**Results for crystals of space group I4/mmm: mean nearest-neighbour distance and density**

This entry records mean nearest-neighbour distance and density of 13 crystals of space group I4/mmm. The values were calculated with PBEsol, using SIESTA 5.4.2. The mean atomic mass came from the formula, not from the calculations.

| crystal | mean atomic mass (u) | mean nearest-neighbour distance (Å) | density (g/cm³) |
|---|---|---|---|
| In4Au3 | 150.03 | 2.9660 | 11.899 |
| Nb3Au2 | 134.53 | 2.8232 | 12.911 |
| Ba3Ga2O6 | 58.86 | 2.1592 | 6.334 |
| Nb2O5 | 37.97 | 1.9093 | 3.339 |
| CaAu3 | 157.75 | 2.9903 | 13.676 |
| Sc2Ga2As3N | 58.52 | 2.3576 | 5.486 |
| Sr2CaN2 | 48.67 | 2.4420 | 3.747 |
| Ag | 107.87 | 2.8028 | 10.603 |
| Nb2S5 | 49.44 | 2.3117 | 2.449 |
| K2HgO2 | 62.16 | 2.2290 | 4.997 |
| Fe | 55.84 | 2.3871 | 9.033 |
| Ti3CN2 | 30.60 | 2.1125 | 5.316 |
| ZnSn4Se5 | 93.51 | 2.7736 | 6.005 |

Of the crystals listed, CaAu3 had the highest density, 13.676 g/cm³, and Nb2S5 the lowest density, 2.449 g/cm³. A tendency showed between density and mean atomic mass: the two mostly rose together.

Against this tendency, Fe had a higher density than K2HgO2 (9.033 g/cm³ and 4.997 g/cm³) but a lower mean atomic mass (55.84 u and 62.16 u). Even though its atoms were heavier, K2HgO2 was less dense than Fe. The reason was the larger volume per atom of K2HgO2, 20.653 Å³ compared with 10.266 Å³, since density equals mean atomic mass over volume per atom. Crystals that contain gold, 3 in all, averaged 12.829 g/cm³ in density, against 5.731 g/cm³ for the remaining ones.